# Distance to the site's neighbours and maximum gap near the Fermi level for a set of point defects in crystals that contain zirconium

The table lists the distance to the site's neighbours and maximum gap near the Fermi level of 18 point defects in crystals that contain zirconium. All values were calculated with PBEsol in VASP 6.6.1.

| crystal | crystal structure | defect | mean distance to neighbours (Å) | max. gap near the Fermi level (eV) |
|---|---|---|---|---|
| ZrHfSi2O8 | I-4m2 | Al-doped, cell of 36 atoms | 1.7316 | 4.7 |
| ZrHfO4 | P-4m2 | 25% Y | 2.2886 | 4.2 |
| Zr3HfO8 | P-42m | 8.33% Y | 2.2298 | 4.1 |
| ZrHf3O8 | I-42m | 16.7% Si | 1.6890 | 4.0 |
| ZrO2 | P4_2/nmc | Lu-doped, cell of 24 atoms | 2.2330 | 3.9 |
| Ba2ZrHfO6 | P4/mmm | F-doped, cell of 30 atoms | 2.2148 | 3.3 |
| BaSrZr2O6 | Imm2 | 16.7% Cl | 2.6077 | 3.0 |
| ZrSiO4 | I4_1/amd | Sb-doped, cell of 48 atoms | 2.2401 | 2.5 |
| Ba2ZrSnO6 | P4/mmm | Sc-doped, cell of 30 atoms | 2.7925 | 1.8 |
| BaZrO3 | cubic perovskite | 16.7% N | 2.1742 | 1.7 |
| ZrHfN2Cl2 | – | Se-doped, sheet, cell of 24 atoms | 2.9689 | 1.6 |
| ZrNCl | – | Se-doped, sheet, cell of 24 atoms | 2.9905 | 1.6 |
| BaSrZrTiO6 | F-43m | Bi-doped, cell of 40 atoms | 2.1709 | 1.0 |
| Zr2HfTiO8 | P2 | 12.5% As | 2.5662 | 1.0 |
| Sr2ZrTiO6 | I4/m | Bi-doped, cell of 40 atoms | 2.1772 | 1.0 |
| Ba2ZrTiO6 | Fm-3m | Bi-doped, cell of 40 atoms | 2.1850 | 0.9 |
| Zr3SiGe2N8 | Imm2 | Bi-doped, cell of 28 atoms | 2.3355 | 0.6 |
| ZrMn2SnO6 | R3 | Sb-doped, cell of 40 atoms | 2.1714 | 0.6 |

- Se-doped ZrNCl came out with the largest distance to the site's neighbours (2.9905 Å), while ZrHf3O8 with 16.7% Si had the smallest (1.6890 Å).
- Knowing the maximum gap near the Fermi level of a crystal here gave no clear indication of its distance to the site's neighbours.
- Of the crystals in the table, 15 contain oxygen. Their mean distance to the site's neighbours was 2.2315 Å, against 2.7650 Å for the others.